The values below are calculated with PBEsol in Quantum ESPRESSO 7.5 and cover the surface energy, density of states near the Fermi level and work function of 11 films with (11-20) faces that contain platinum.

```
crystal	crystal structure	film	surface energy (J/m²)	DOS within 0.2 eV of the Fermi level (states/eV per atom)	work function (eV)
Li2Pt(11-20)	P6/mmm	10.4 Å	1.002	0.3	3.6
PtSb2(11-20)	P-3m1	7.9 Å	0.964	0.6	4.7
Al2NiCuPt(11-20)	P3m1	8.1 Å	1.694	0.5	4.7
NiPtTe2(11-20)	R3m	5.8 Å	0.633	0.7	4.8
CoPtSi4(11-20)	R-3m	3.9 Å	1.591	0.4	4.8
CoCuPt(11-20)	P3m1	6.6 Å	2.231	1.1	4.8
PtTeSe(11-20)	P3m1	7.9 Å	1.005	0.7	5.1
PtTeS(11-20)	P3m1	7.7 Å	1.062	0.7	5.1
PtRh(11-20)	R-3m	5.5 Å	2.620	2.0	5.2
PdPt(11-20)	R-3m	8.2 Å	2.249	1.9	5.2
AuPt(11-20)	WC type	5.6 Å	1.749	0.9	5.3
```

The data show a broad trend in which the density of states near the Fermi level is higher where the surface energy is higher. Compared with NiPtTe2(11-20), CoPtSi4(11-20) has a higher surface energy (1.591 J/m² against 0.633 J/m²) but a lower density of states near the Fermi level (0.4 states/eV per atom against 0.7 states/eV per atom), contrary to the trend. The comparison of Al2NiCuPt(11-20) with PtTeSe(11-20) yields another exception. Here Al2NiCuPt(11-20) shows the higher surface energy, 1.694 J/m² against 1.005 J/m², and nonetheless its density of states near the Fermi level is lower, 0.5 states/eV per atom against 0.7 states/eV per atom. Of all crystals listed, PtRh(11-20) shows the highest surface energy, at 2.620 J/m², while NiPtTe2(11-20) shows the lowest, at 0.633 J/m².